Calculated minimum direct gap, density, effective hole mass and effective electron mass of crystals that contain nitrogen

This table holds 6 crystals that contain nitrogen. Each row gives the minimum direct gap, density, effective hole mass and effective electron mass, calculated with BLYP in SIESTA.

```
crystal,structure,minimum direct gap (eV),density (g/cm³),hole mass (mₑ),electron mass (mₑ)
SiGeN2O,Cc,3.4,3.55,2.250,0.5
Al2BN3,P6_3mc,4.4,3.13,0.738,0.4
YAl2GaN4,Pm,2.6,4.22,2.748,0.3
ScInN2,Cm,1.4,6.05,0.696,0.2
MgZrN2,P3m1,3.0,4.45,0.550,0.9
AlN,wurtzite,4.2,3.11,0.628,0.3
```

ScInN2 has the highest density in the table, at 6.05 g/cm³. AlN has the lowest, at 3.11 g/cm³. Crystals with a higher density mostly have a smaller minimum direct gap. An exception is Al2BN3 against AlN. Its density is higher (3.13 g/cm³ against 3.11 g/cm³), yet its minimum direct gap is larger (4.4 eV against 4.2 eV). BLYP tends to overestimate volumes slightly. As a result, its densities are slightly too low.